Young's modulus, bulk modulus and formation energy for a set of crystals that contain antimony

This table gives calculated Young's modulus, bulk modulus and formation energy for 11 crystals that contain antimony. The method is MACE-MPA-0, and the calculations were done in MACE 0.3.16. Unlike the other columns, the mean atomic mass needs no calculation. The formula fixes it.

| crystal | structure | mean atomic mass (u) | Young's modulus (GPa) | bulk modulus (GPa) | formation energy (eV/atom) |
|---|---|---|---|---|---|
| Ba2NbSbO6 | P4/mmm | 58.53 | 141 | 105.1 | −2.5417 |
| Sr4RhSbO8 | C2/m | 50.22 | 146 | 105.2 | −2.3169 |
| K2NbSbO6 | Fm-3m | 38.89 | 262 | 148.9 | −2.1497 |
| Ba2Pd4SbAsP2 | I4mm | 95.90 | 58 | 46.9 | −0.7665 |
| Sc5HfFeSb2 | Amm2 | 78.07 | 105 | 76.9 | −0.5280 |
| SrIn2SbP | P6_3mc | 94.00 | 50 | 39.1 | −0.5008 |
| TiGaSb | Fdd2 | 79.78 | 114 | 88.1 | −0.3383 |
| Re3MoSb2S4 | Pm | 102.63 | 110 | 73.5 | −0.2650 |
| In4SbAsP2 | R3m | 89.74 | 55 | 53.3 | −0.1737 |
| MgIn2SbP | P6_3mc | 81.34 | 39 | 44.2 | −0.1728 |
| InCo2Sb | C2/m | 88.61 | 135 | 105.6 | 0.0042 |

Crystals with a higher bulk modulus tend to have a higher Young's modulus as well. Sc5HfFeSb2 and Re3MoSb2S4 go against this. Although Sc5HfFeSb2 has the higher bulk modulus of the two (76.9 GPa and 73.5 GPa), its Young's modulus of 105 GPa is lower than the 110 GPa of Re3MoSb2S4.

The bulk modulus ranges from 39.1 GPa for SrIn2SbP to 148.9 GPa for K2NbSbO6. The 4 crystals that contain phosphorus have a mean bulk modulus of 45.9 GPa. For the others, the mean is 100.5 GPa. These results say nothing about whether each crystal can actually be made. Some are known only from calculations.